Effective hole mass and density of crystals of space group P4/mmm

Values of effective hole mass and density for 7 crystals of space group P4/mmm are given below. They were computed with Quantum ESPRESSO using PBE.

| crystal | hole mass (mₑ) | density (g/cm³) |
|---|---|---|
| Ba3ZnP2S | 0.382 | 4.0 |
| HfTiPb2O6 | 0.463 | 9.1 |
| ScH2F | 0.675 | 1.8 |
| BaSc2HfO6 | 1.059 | 6.3 |
| LiMg6GaO8 | 1.411 | 3.8 |
| Ca2ZrTiO6 | 1.505 | 4.0 |
| Li2TaNbO6 | 1.765 | 5.1 |

Density ranges from 1.8 g/cm³ for ScH2F to 9.1 g/cm³ for HfTiPb2O6. Across the listed crystals, effective hole mass and density vary without a clear connection.